We report calculated density of states near the Fermi level and Fermi velocity for 13 crystals of three elements. Calculations used r2SCAN in GPAW. Structural relaxation was performed with PBEsol before the property calculations. Mean atomic mass is determined by the formula and was not computed.

```
crystal     structure  mean atomic mass (u)  DOS within 0.2 eV of the Fermi level (states/eV per atom)  mean Fermi velocity (×10⁵ m/s)
MnCr2Co          P3m1                 54.47                                                        1.2                           2.428
Co2NCl           P3m1                 41.83                                                        0.6                           2.519
Ti2CuRu          P4mm                 65.09                                                        0.8                           2.901
CrMoC2           Pmm2                 42.99                                                        0.3                           4.128
MnFePt           P3m1                101.95                                                        0.6                           4.667
Al2NiRu        P4/mmm                 53.43                                                        0.3                           5.551
Al2CoRu       Heusler                 53.49                                                        0.4                           6.042
TiNbC2           R-3m                 41.20                                                        0.3                           6.620
CoSiGe   half-Heusler                 53.22                                                        0.4                           7.245
HfTaC2         P4/mmm                 95.87                                                        0.2                           8.646
InAgAu            R3m                139.89                                                        0.3                          10.386
ZrHfN2         P4/mmm                 74.43                                                        0.3                          10.417
LiAg2Sn       Heusler                 85.35                                                        0.2                          12.599
```

The data show a general trend of Fermi velocity falling with increasing density of states near the Fermi level. CoSiGe deviates from this trend: its density of states near the Fermi level (0.4 states/eV per atom) exceeds that of CrMoC2 (0.3 states/eV per atom), yet its Fermi velocity (7.245 ×10⁵ m/s) is higher than that of CrMoC2 (4.128 ×10⁵ m/s).